The table lists formation energy, longitudinal speed of sound and transverse speed of sound for 8 crystals of space group R-3m. All values were calculated with MACE-MPA-0 in MACE 0.3.16.

```
crystal   formation energy (eV/atom)  longitudinal speed of sound (km/s)  transverse speed of sound (km/s)
LiCuH2                        -0.163                               4.022                               2.4
NbSn3S8                       -0.511                               4.104                               2.3
In4AsP3                       -0.007                               4.434                               2.3
CaHfAs2                       -1.144                               4.556                               2.7
LiGa4Fe6                      -0.152                               5.051                               2.7
Zr2Co3Os                      -0.339                               5.102                               2.4
TaNbSi2                       -0.146                               5.357                               3.3
Ga3AlN4                       -0.324                               7.608                               4.3
```

Knowing the formation energy of a crystal here does not help predict its longitudinal speed of sound. In4AsP3 has the highest formation energy in the table, at -0.007 eV/atom. CaHfAs2 has the lowest formation energy, at -1.144 eV/atom.